## Crystals of space group Fm-3m, with calculated transverse speed of sound, longitudinal speed of sound and linear thermal expansion coefficient at 300 K

This entry recorded the transverse speed of sound, longitudinal speed of sound and linear thermal expansion coefficient at 300 K of 8 crystals of space group Fm-3m. All values were calculated at the PBEsol level with Quantum ESPRESSO.

| crystal | transverse speed of sound (km/s) | longitudinal speed of sound (km/s) | linear thermal expansion at 300 K (×10⁻⁶/K) |
|---|---|---|---|
| Cs2NaScF6 | 2.2 | 3.901 | 31 |
| RbKMg2F6 | 3.6 | 6.062 | 19 |
| Ca2RuH6 | 3.6 | 5.906 | 16 |
| Sr6SnPbO2 | 2.6 | 4.235 | 16 |
| Sr2RuH6 | 2.8 | 4.686 | 16 |
| Ba2RuH6 | 2.1 | 3.815 | 15 |
| Sc6In2CN | 4.3 | 6.819 | 8 |
| NbMo3 | 3.3 | 6.369 | 5 |

No crystal in the table exceeded Sc6In2CN in longitudinal speed of sound, which came to 6.819 km/s, and none fell below Ba2RuH6, at 3.815 km/s. A higher transverse speed of sound mostly went together with a higher longitudinal speed of sound. The tendency did not hold for Ca2RuH6 and NbMo3. With a higher transverse speed of sound (3.6 km/s against 3.3 km/s), Ca2RuH6 nevertheless had the lower longitudinal speed of sound of the two (5.906 km/s against 6.369 km/s). Down the group, the longitudinal speed of sound fell at every step: Ca2RuH6 5.906 km/s, Sr2RuH6 4.686 km/s, Ba2RuH6 3.815 km/s.